We calculated the electron affinity, minimum direct gap and ionisation energy of 8 films with (010) faces with revTPSS, using VASP, and the results are listed below. Before running these calculations, we relaxed all structures with PBEsol.

```
crystal           crystal structure                    film  electron affinity (eV)  minimum direct gap (eV)  ionisation energy (eV)
AlIn2N3(010)                   Imm2                  15.2 Å                   4.461                    0.635                    5.04
ZrHfSe2O2(010)                    –  7 Å, Se at the surface                   4.265                    0.288                    4.46
Ga3In2SbAs4(010)                 Cm                   8.4 Å                   3.914                    1.173                    4.89
YTaO4(010)                   P2_1/c                   9.9 Å                   3.631                    3.732                    7.36
Pb5SeS4(010)                   Immm                  11.9 Å                   3.222                    1.161                    4.38
Y2Sc2InN5(010)                 Immm                   9.3 Å                   2.846                    0.797                    3.59
CsPbBr3(010)                   Pnma                   9.1 Å                   2.501                    3.430                    5.93
KCSN(010)                      Pbcm                   6.6 Å                   1.576                    4.622                    6.20
```

KCSN(010) comes out on top in minimum direct gap, at 4.622 eV, while ZrHfSe2O2(010) sits at the bottom with 0.288 eV. On the whole, a higher ionisation energy goes with a larger minimum direct gap in this table. Expect some exceptions.

An example that breaks the pattern: AlIn2N3(010) (ionisation energy 5.04 eV, minimum direct gap 0.635 eV) and Pb5SeS4(010) (ionisation energy 4.38 eV, minimum direct gap 1.161 eV). Although the ionisation energy of AlIn2N3(010) is higher, its minimum direct gap is smaller. Taking only the 3 crystals that contain indium, the mean minimum direct gap comes to 0.868 eV. The rest of the table gives 2.647 eV.